Calculated substitution energy and density of states near the Fermi level for point defects in crystals that contain tin

Calculated with PBEsol in VASP, the substitution energy and density of states near the Fermi level of 11 point defects in crystals that contain tin are collected in the table below.

| crystal | crystal structure | defect | substitution energy (eV) | DOS within 0.4 eV of the Fermi level (states/eV per atom) |
|---|---|---|---|---|
| Nb3Sn | Pm-3n | Al-doped, cell of 32 atoms | 0.2 | 1.167 |
| SiSn | Cm | As-doped, cell of 32 atoms | 0.0 | 0.208 |
| CuAuSn2 | R3 | Ga-doped, cell of 24 atoms | 0.5 | 0.357 |
| SnSb | rock salt | Ga-doped, cell of 32 atoms | 0.4 | 0.482 |
| Si2GeSn | P3m1 | Sb-doped, cell of 36 atoms | 0.4 | 0.146 |
| AuSn | NiAs type | Pb-doped, cell of 32 atoms | 1.4 | 0.368 |
| La3Ag4Sn4 | Immm | Ba-doped, cell of 33 atoms | 0.8 | 0.329 |
| Si3Ge3Sn2 | Cm | P-doped, cell of 32 atoms | 0.3 | 0.129 |
| SiGe3Sn2 | P3m1 | In-doped, cell of 24 atoms | 0.3 | 0.149 |
| Ge3Sn | P3m1 | Bi-doped, cell of 36 atoms | 0.9 | 0.170 |
| AuSn4 | C2/c | As-doped, cell of 30 atoms | 0.3 | 0.420 |

At 1.167 states/eV per atom, the density of states near the Fermi level of Al-doped Nb3Sn is the highest in the set, and at 0.129 states/eV per atom, that of P-doped Si3Ge3Sn2 is the lowest. The density of states near the Fermi level does not follow the substitution energy in any clear way here. For the rest of the table the mean density of states near the Fermi level is 0.476 states/eV per atom, compared with 0.148 states/eV per atom for the 4 crystals that contain germanium. Only neutral defects are considered. Atoms are exchanged with the pure elements in the energies given.